## Computed density, bulk modulus, mean nearest-neighbour distance and shear modulus for crystals of space group Cm that contain phosphorus

For this table we took 11 crystals of space group Cm that contain phosphorus and ran MACE-MPA-0+D3(BJ) calculations in MACE 0.3.16 to get their density, bulk modulus, mean nearest-neighbour distance and shear modulus.

```
crystal        density (g/cm³)  bulk modulus (GPa)  mean nearest-neighbour distance (Å)  shear modulus (GPa)
Al6SbAs2P3                 3.3                91.0                               2.3921                 38.8
SiGeP2                     3.4                43.6                               2.2979                 27.0
Al3Ga3P5N                  3.4                89.1                               2.2147                 39.2
Ga5InP6                    4.2                83.7                               2.3739                 39.7
Ga6AsP5                    4.3                84.0                               2.3633                 41.3
Ga6SbAsP4                  4.7                79.0                               2.3877                 41.3
In6SbAsP4                  5.1                64.7                               2.5799                 24.5
Ga3SbAsP                   5.1                70.4                               2.4259                 35.1
In6SbAs2P3                 5.2                61.6                               2.5907                 22.9
Zn3In3AsP2Te3              5.3                60.4                               2.4853                 22.0
Ga3In3Sb4P2                5.4                54.4                               2.5393                 22.4
```

On the whole, mean nearest-neighbour distance and density moved together here. Where the mean nearest-neighbour distance was larger, the density was mostly higher. One exception was Al6SbAs2P3 against Ga6AsP5. Al6SbAs2P3 had the larger mean nearest-neighbour distance (2.3921 Å against 2.3633 Å), yet its density was lower, 3.3 g/cm³ against 4.3 g/cm³. The 5 crystals that contain indium had a mean density of 5.0 g/cm³, compared with 4.0 g/cm³ for the others.

Whether each of these crystals can be made was not something these calculations could answer, and some of them exist only on paper.